### Table of Debye temperature and longitudinal speed of sound for crystals of space group Amm2 that contain platinum

The Debye temperature and longitudinal speed of sound of 10 crystals of space group Amm2 that contain platinum are listed below. They were computed with MACE 0.3.16, using MACE-MPA-0.

```
crystal       elastic Debye temperature (K)  longitudinal speed of sound (km/s)
Pd3Pt2RuSi3                          306.63                               4.841
PtRu3Si2Ge2                          359.69                               5.079
CuAg6Pt7                             234.19                               3.668
Pd5PtSi3                             305.44                               4.938
Ni2Pt4Si3                            232.65                               4.119
Ti3PtSi4                             376.21                               5.364
La2Ag3Pt3                            166.74                               2.997
TiFe3NiPt                            350.15                               5.039
Ni2PdPt3Si3                          236.98                               4.137
Mn2Cu4PtSnS8                         232.02                               4.308
```

The Debye temperature and the longitudinal speed of sound tend to rise together. Where the Debye temperature is higher, the longitudinal speed of sound is mostly higher too. Compare CuAg6Pt7 with Mn2Cu4PtSnS8. The Debye temperature is higher for CuAg6Pt7 (234.19 K) than for Mn2Cu4PtSnS8 (232.02 K). Still, the longitudinal speed of sound of CuAg6Pt7 is lower, at 3.668 km/s against 4.308 km/s. The longitudinal speed of sound of Ti3PtSi4 is 5.364 km/s, the highest in the table. The longitudinal speed of sound of La2Ag3Pt3 is 2.997 km/s, the lowest. Among the crystals, 6 contain silicon. Their mean longitudinal speed of sound is 4.746 km/s, against 4.003 km/s for the rest.